# Results for films with (11-20) faces that contain bismuth: surface energy and work function

The following 14 films with (11-20) faces that contain bismuth were calculated with PBEsol. The program was the unnamed code. The table shows their surface energy and work function.

```
crystal,crystal structure,film,surface energy (J/m²),work function (eV)
Sc2BiP(11-20),P6_3/mmc,9.4 Å,1.245,3.64
BiFeO3(11-20),R3c,8.2 Å,0.847,4.71
AgPtBi2(11-20),P-3m1,8.9 Å,0.765,4.39
PtBi(11-20),NiAs type,4.4 Å,0.541,3.61
Ba2Ag2BiP(11-20),P-6m2,7.1 Å,0.717,3.66
BaAgBi(11-20),P6_3/mmc,7.4 Å,0.709,3.64
InBiSbAs(11-20),R3m,8.2 Å,0.395,4.07
Li4InAg2Bi(11-20),R3m,7.0 Å,0.692,3.79
AgSnBi(11-20),R-3m,9.0 Å,0.539,4.34
Li4Ag2PbBi(11-20),R3m,9.4 Å,0.608,4.00
TlBiTe2(11-20),R-3m,6.7 Å,0.486,4.38
TiAlBi2O6(11-20),R-3,8.3 Å,0.828,4.14
NiBi(11-20),NiAs type,6.2 Å,1.014,4.44
Hf4BiAsP2(11-20),P-6m2,5.6 Å,1.753,4.12
```

For these crystals, the work function and the surface energy appear to be unrelated. The work function spans a range from 3.61 eV for PtBi(11-20) to 4.71 eV for BiFeO3(11-20).